Crystals that contain phosphorus and their bulk modulus and Poisson's ratio

The bulk modulus and Poisson's ratio shown here for 6 crystals that contain phosphorus were not measured but calculated, with PBEsol+D3(BJ) as implemented in GPAW.

| crystal | structure | bulk modulus (GPa) | Poisson's ratio |
|---|---|---|---|
| B12AsP | R3m | 203.79 | 0.1536 |
| B2AsP | P-4m2 | 161.79 | 0.1494 |
| GaBP2 | P3m1 | 116.00 | 0.2234 |
| GaBP2 | R3m | 115.66 | 0.2236 |
| Al3AsP2 | P3m1 | 86.05 | 0.2843 |
| Al2AsP | Pmn2_1 | 83.81 | 0.2834 |

The Poisson's ratio ranged from 0.1494 for B2AsP to 0.2843 for Al3AsP2. The bulk modulus and the Poisson's ratio tended to move in opposite directions: where the bulk modulus was higher, the Poisson's ratio was usually lower. This did not hold for B12AsP and B2AsP. The bulk modulus of B12AsP, 203.79 GPa, exceeded that of B2AsP, 161.79 GPa, but the Poisson's ratio of B12AsP was higher, at 0.1536 against 0.1494.